Density of states near the Fermi level and work function of films that contain tantalum

The table below lists the density of states near the Fermi level and work function of 9 films that contain tantalum, all calculated with HISS in the unnamed code. The geometries used here come from an earlier relaxation with PBEsol.

<table>
<tr><th>crystal</th><th>film</th><th>DOS within 0.2 eV of the Fermi level (states/eV per atom)</th><th>work function (eV)</th></tr>
<tr><td>TaNbIr2(101)</td><td>9 Å, Ta at the surface</td><td>0.6</td><td>4.86</td></tr>
<tr><td>Ta3WMo(100)</td><td>7 Å, Mo at the surface</td><td>0.6</td><td>4.21</td></tr>
<tr><td>Ta4W(100)</td><td>7 Å, Ta at the surface</td><td>0.7</td><td>4.16</td></tr>
<tr><td>Ta3VW(100)</td><td>7 Å, V at the surface</td><td>0.8</td><td>4.13</td></tr>
<tr><td>Ta3NbW(100)</td><td>7 Å, Nb at the surface</td><td>0.7</td><td>4.03</td></tr>
<tr><td>Ta6Al7(10-11)</td><td>13 Å, Al at the surface</td><td>0.5</td><td>4.02</td></tr>
<tr><td>Ta18Al19Ga2(10-11)</td><td>13 Å, Ga at the surface</td><td>0.4</td><td>3.99</td></tr>
<tr><td>Ta18Al19Si2(10-11)</td><td>13 Å, Si at the surface</td><td>0.4</td><td>3.94</td></tr>
<tr><td>Ta18Al19Ge2(10-11)</td><td>13 Å, Ge at the surface</td><td>0.4</td><td>3.93</td></tr>
</table>

There is a general tendency in the table for a larger work function to go with a higher density of states near the Fermi level, although it does not hold for every pair. It does not hold for TaNbIr2(101) against Ta3VW(100): work function 4.86 eV against 4.13 eV, but density of states near the Fermi level 0.6 states/eV per atom against 0.8 states/eV per atom, so the density of states near the Fermi level of TaNbIr2(101) is lower.